A table of gap between filled and empty levels and substitution energy for sulfur-doped crystals that contain oxygen

This table summarizes gap between filled and empty levels and substitution energy of 11 sulfur-doped crystals that contain oxygen, as computed at the PBEsol level with VASP.

```
crystal,crystal structure,defect,gap between filled and empty levels (eV),substitution energy (eV)
BaScIO2,Cmcm,"S-doped, cell of 30 atoms",0.1,2.61
SrTiO3,cubic perovskite,"S-doped, cell of 40 atoms",1.3,4.72
Sr3Al2O6,I4/mmm,"S-doped, cell of 44 atoms",1.5,4.65
Ca2Ta2O7,Fd-3m,"S-doped, cell of 44 atoms",1.8,4.54
La2SeO2,P-3m1,"S-doped, cell of 30 atoms",2.4,-0.32
Zr3GeO8,I-42m,"S-doped, cell of 24 atoms",2.6,4.81
Sr3V2O8,R-3m,"S-doped, cell of 52 atoms",3.0,3.15
ZrHfO4,Pc,"S-doped, cell of 24 atoms",3.2,4.72
KZn2BBr2O3,R32,"S-doped, cell of 36 atoms",3.4,2.89
Y2Si2O7,P2_1/m,"S-doped, cell of 44 atoms",4.7,3.77
SiO2,P1,"S-doped, cell of 60 atoms",4.9,3.75
```

The largest gap between filled and empty levels in the table belongs to S-doped SiO2 (4.9 eV), the smallest to S-doped BaScIO2 (0.1 eV). Across these crystals, substitution energy does not follow gap between filled and empty levels in any evident way. Defect energies are for neutral defects, with atoms exchanged with the pure elements.